### Band gap and formation energy results for crystals that contain nitrogen

This record gives calculated band gap and formation energy for 8 crystals that contain nitrogen. The calculations were run in GPAW 26.7.0 with PBE.

```
crystal      structure  band gap (eV)  formation energy (eV/atom)
ZrHfN2        I4_1/amd          0.000                       -1.73
YSc2AlN4          Cccm          0.475                       -1.49
ScAlN2           P-3m1          0.336                       -1.46
Y9ScIn2N12        C2/m          0.806                       -1.38
LaN          rock salt          0.000                       -1.27
NbVN2         P6_3/mmc          0.000                       -1.01
NbVN2             P3m1          0.000                       -0.77
Mg14SiGeN12       I222          1.526                       -0.67
```

The band gap and the formation energy appeared unrelated for this set.